I calculated the volume per atom and formation energy of 9 crystals that contain phosphorus with LDA in SIESTA and list the results in the table below.

\begin{tabular}{lrr}
\hline
crystal & volume per atom (Å³) & formation energy (eV/atom) \\
\hline
In3As2P (I-4m2) & 26.90 & -0.22 \\
InTlP2 (P4/mmm) & 22.25 & 0.20 \\
Cu2PbAsP (P4mm) & 19.79 & 0.17 \\
CuAg2PS4 (I-4) & 18.86 & -0.31 \\
Mg3P (Cu3Au type) & 18.38 & -0.18 \\
YSc3In2P5N (C2/m) & 18.27 & -0.98 \\
MgCuPCl (R3m) & 17.75 & -0.75 \\
Ti2Pb2P3F3 (Pmmm) & 16.94 & -1.51 \\
Pt2P (antifluorite) & 15.14 & -0.23 \\
\hline
\end{tabular}

As a rule, though not without exceptions, the crystals with a larger volume per atom are also those whose formation energy is higher. Compare YSc3In2P5N and Pt2P. The volume per atom of YSc3In2P5N is larger (18.27 Å³ against 15.14 Å³), but its formation energy is lower (−0.98 eV/atom against −0.23 eV/atom), contrary to the tendency. In terms of volume per atom, In3As2P (26.90 Å³) and Pt2P (15.14 Å³) mark the two ends of the set. Among the crystals, 3 contain indium. Their mean volume per atom is 22.47 Å³, compared with 17.81 Å³ for the others.

Calculations of this type leave open whether each crystal can be made. Several of them are known only on paper.